The table lists the elastic constant C12, transverse speed of sound, elastic constant C44 and minimum optical phonon frequency of 10 crystals that contain thallium. We calculate all values with PET-MAD-S 1.6 in UPET 0.3.1.

```
crystal           structure  C12 (GPa)  transverse speed of sound (km/s)  C44 (GPa)  min. optical phonon at Γ (cm⁻¹)
VTlC2                   R3m     105.70                               2.1       21.1                            93.83
TlCuSeS                 P-4      54.64                               1.8       32.1                            37.64
AlGa3TlP5               R3m      44.02                               3.0       36.6                            36.89
Lu2ScTl9              P-3m1      42.91                               1.0        9.4                            27.35
GaTlAsP                 R3m      36.15                               2.1       25.9                            44.92
CsTlF2               P4/mmm      29.72                               1.4        8.7                          −143.27
TlHgCl3    cubic perovskite      23.89                               1.4        9.0                           −38.51
Tl3Br2Cl              P-6m2      14.76                               1.1       11.6                            25.04
Tl2BrCl              P4/mmm      13.12                               1.1        5.9                            14.24
Tl3SbTe3                R3m      12.27                               0.8        5.5                            19.66
```

The minimum optical phonon frequency and the elastic constant C44 follow a common trend: where the minimum optical phonon frequency is higher, the elastic constant C44 is usually higher too. Compared with AlGa3TlP5, VTlC2 has a higher minimum optical phonon frequency (93.83 cm⁻¹ against 36.89 cm⁻¹), yet a lower elastic constant C44 (21.1 GPa against 36.6 GPa), contrary to the trend.

Negative values in the table stand for imaginary frequencies. Where one appears, the structure does not remain stable in this form.